# Data: density and mean nearest-neighbour distance of crystals of space group R3m

The following 16 crystals of space group R3m are listed with their density and mean nearest-neighbour distance, as calculated in VASP with r2SCAN. Unlike the other values, the mean atomic mass is not computed. It is derived from the formula.

```json
[
  {"crystal": "MgAlGaSe4", "density (g/cm³)": 4.335, "mean atomic mass (u)": 62.4, "mean nearest-neighbour distance (Å)": 2.472},
  {"crystal": "Si5Ge3Sn2", "density (g/cm³)": 4.184, "mean atomic mass (u)": 59.6, "mean nearest-neighbour distance (Å)": 2.436},
  {"crystal": "ZnHgSeS", "density (g/cm³)": 6.452, "mean atomic mass (u)": 94.3, "mean nearest-neighbour distance (Å)": 2.455},
  {"crystal": "Ca3AsPO8", "density (g/cm³)": 3.752, "mean atomic mass (u)": 27.2, "mean nearest-neighbour distance (Å)": 1.772},
  {"crystal": "CaZnO2", "density (g/cm³)": 3.889, "mean atomic mass (u)": 34.4, "mean nearest-neighbour distance (Å)": 2.033},
  {"crystal": "Al4SbP3", "density (g/cm³)": 2.973, "mean atomic mass (u)": 40.3, "mean nearest-neighbour distance (Å)": 2.400},
  {"crystal": "TiNbWC2", "density (g/cm³)": 9.538, "mean atomic mass (u)": 69.7, "mean nearest-neighbour distance (Å)": 2.137},
  {"crystal": "Al4As3P", "density (g/cm³)": 3.393, "mean atomic mass (u)": 45.5, "mean nearest-neighbour distance (Å)": 2.422},
  {"crystal": "ZnBeTeS", "density (g/cm³)": 4.545, "mean atomic mass (u)": 58.5, "mean nearest-neighbour distance (Å)": 2.344},
  {"crystal": "SiGe5Sn2", "density (g/cm³)": 5.135, "mean atomic mass (u)": 78.6, "mean nearest-neighbour distance (Å)": 2.503},
  {"crystal": "TiMoC", "density (g/cm³)": 6.776, "mean atomic mass (u)": 51.9, "mean nearest-neighbour distance (Å)": 2.105},
  {"crystal": "MgZnO2", "density (g/cm³)": 4.271, "mean atomic mass (u)": 30.4, "mean nearest-neighbour distance (Å)": 1.967},
  {"crystal": "In5Sb3As2", "density (g/cm³)": 5.561, "mean atomic mass (u)": 108.9, "mean nearest-neighbour distance (Å)": 2.732},
  {"crystal": "Al2In3AsN4", "density (g/cm³)": 5.608, "mean atomic mass (u)": 52.9, "mean nearest-neighbour distance (Å)": 2.048},
  {"crystal": "SnPb3Te4", "density (g/cm³)": 7.500, "mean atomic mass (u)": 156.3, "mean nearest-neighbour distance (Å)": 3.136},
  {"crystal": "Mg3CdSeS3", "density (g/cm³)": 3.105, "mean atomic mass (u)": 45.1, "mean nearest-neighbour distance (Å)": 2.480}
]
```

Of the crystals listed, TiNbWC2 has the highest density and Al4SbP3 the lowest. As a tendency, mean atomic mass is higher in crystals whose density is higher. One exception: TiMoC, with density 6.776 g/cm³, has a mean atomic mass of 51.9 u, while MgAlGaSe4, with density 4.335 g/cm³, has 62.4 u. So TiMoC has the higher density but its mean atomic mass is lower. MgAlGaSe4 has heavier atoms than TiMoC yet the lower density. With density equal to mean atomic mass over volume per atom, the explanation is the space each atom of MgAlGaSe4 occupies, 23.91 Å³ against 12.73 Å³. Compared with Al4As3P, MgZnO2 too has the higher density (4.271 g/cm³ against 3.393 g/cm³) but a mean atomic mass that is lower (30.4 u against 45.5 u). Larger volume per atom makes Al4As3P less dense than MgZnO2: 22.24 Å³ against 11.83 Å³. This outweighs the heavier atoms of Al4As3P, since density is mean atomic mass over volume per atom. The 3 crystals that contain phosphorus have a mean density of 3.373 g/cm³, the others one of 5.454 g/cm³.